What follows is a table of 10 point defects in crystals that contain chlorine. For each, the maximum gap near the Fermi level and defect formation energy come from calculations with PBE, carried out in Quantum ESPRESSO.

| crystal | crystal structure | defect | max. gap near the Fermi level (eV) | defect formation energy (eV) |
|---|---|---|---|---|
| BaCl2 | Pnma | Ba vacancy, cell of 23 atoms | 4.638 | 9.662 |
| Y4AsClO4 | P2/m | O vacancy (site 2 of 2), cell of 29 atoms | 0.597 | 6.184 |
| Ca3PCl3 | Pm-3m | P vacancy, cell of 27 atoms | 1.048 | 4.299 |
| NaLiBrCl | R3m | Li vacancy, cell of 27 atoms | 4.556 | 4.101 |
| Mg2PCl | P3m1 | Cl vacancy, cell of 35 atoms | 0.587 | 4.079 |
| NaAgCl2 | P2/m | Na vacancy (site 2 of 2), cell of 23 atoms | 2.129 | 3.524 |
| K2NaCl3 | P-3m1 | H interstitial, cell of 25 atoms | 2.232 | 2.392 |
| Bi4BrCl3O4 | Amm2 | Br interstitial, cell of 25 atoms | 0.250 | 1.969 |
| Cs2Tl2Cl3F3 | R3m | Cl vacancy, cell of 29 atoms | 1.669 | 1.509 |
| Na2Ag2BrCl3 | Pmm2 | Na-on-Ag antisite (next to 6 Cl), +2.4% biaxial strain in the (001) plane, cell of 32 atoms | 2.283 | −2.782 |

Among these crystals, no consistent link between the defect formation energy and the maximum gap near the Fermi level stands out. The Li vacancy in NaLiBrCl and the Cl vacancy in Mg2PCl are a near match in defect formation energy (4.101 eV and 4.079 eV) but not in maximum gap near the Fermi level, which is 4.556 eV for the Li vacancy in NaLiBrCl and 0.587 eV for the Cl vacancy in Mg2PCl. The maximum gap near the Fermi level ranges from 0.250 eV for the Br interstitial in Bi4BrCl3O4 up to 4.638 eV for the Ba vacancy in BaCl2.

All defects are treated as neutral, with energies given for atoms exchanged with the pure elements.